Calculated surface energy, mean nearest-neighbour distance and maximum atomic spin moment for films that contain chromium

This table holds surface energy, mean nearest-neighbour distance and maximum atomic spin moment of 10 films that contain chromium. Each value is a PBE result from GPAW.

| crystal | crystal structure | film | surface energy (J/m²) | mean nearest-neighbour distance (Å) | max. spin moment of an atom (μB) |
|---|---|---|---|---|---|
| CrFeBP(100) | Pmn2_1 | 3.4 Å | 1.5 | 2.056 | 1.89 |
| Ti2CrN3(10-10) | P-3m1 | 7.8 Å | 2.5 | 1.945 | 2.07 |
| CrSi(11-20) | P6_3/mmc | 4.2 Å | 0.9 | 2.339 | 2.13 |
| LiCrSeS(11-20) | R3m | 3.6 Å | 0.5 | 2.349 | 2.73 |
| CrCuS2(11-20) | R3m | 7.0 Å | 0.6 | 2.261 | 2.77 |
| CrCuAsBr(11-20) | R3m | 7.4 Å | 0.1 | 2.403 | 3.03 |
| CrSb(11-20) | NiAs type | 8.0 Å | 1.0 | 2.691 | 3.09 |
| CrSb2(101) | I4/mcm | 4.3 Å | 0.4 | 2.919 | 3.37 |
| CrTe(10-10) | NiAs type | 14.3 Å | 0.4 | 2.830 | 3.46 |
| MnCrTe2(110) | P4/mmm | 11.5 Å | 0.3 | 2.805 | 4.11 |

The table shows a tendency: a larger maximum atomic spin moment goes mostly with a larger mean nearest-neighbour distance. The tendency does not always hold. For MnCrTe2(110), the maximum atomic spin moment is larger than for CrSb2(101) (4.11 μB against 3.37 μB), and still its mean nearest-neighbour distance is smaller (2.805 Å against 2.919 Å).